The table below lists the transverse speed of sound, Poisson's ratio and longitudinal speed of sound of 12 crystals that contain silicon, calculated with PET-OMat-S in UPET.

| crystal | structure | transverse speed of sound (km/s) | Poisson's ratio | longitudinal speed of sound (km/s) |
|---|---|---|---|---|
| Ni2HgSi | P4/mmm | 1.92 | 0.37 | 4.16 |
| Li2La2Si2Pb | Cmc2_1 | 2.44 | 0.24 | 4.18 |
| MgZn7Si4 | P-43m | 2.08 | 0.36 | 4.40 |
| CoPt3Si3Ge | Pm | 2.45 | 0.32 | 4.78 |
| FePtSi2 | P2_1 | 2.40 | 0.37 | 5.22 |
| VNiIr2Si4 | P4/mmm | 2.49 | 0.36 | 5.40 |
| TaWSi2Ge2 | C2 | 3.05 | 0.27 | 5.40 |
| Ca4Si5Ge3 | R3m | 3.67 | 0.19 | 5.97 |
| CoPdSi2 | Pmc2_1 | 3.39 | 0.29 | 6.27 |
| Co3Ni2Si10 | C2/m | 3.33 | 0.34 | 6.83 |
| TaSi4C5 | Cm | 4.70 | 0.26 | 8.23 |
| HfSi3Ge2N8 | Cm | 5.06 | 0.21 | 8.34 |

In general, a higher transverse speed of sound goes with a lower Poisson's ratio, although the trend is not strict. The trend does not hold for Co3Ni2Si10 and Li2La2Si2Pb. Although the transverse speed of sound of Co3Ni2Si10 is higher, at 3.33 km/s compared with 2.44 km/s, its Poisson's ratio is higher: 0.34 against 0.24. Li2La2Si2Pb and CoPt3Si3Ge differ little in transverse speed of sound (2.44 km/s and 2.45 km/s) but markedly in Poisson's ratio (0.24 and 0.32). Whether each of these crystals can actually be made is not established by such calculations. Some are known only on paper.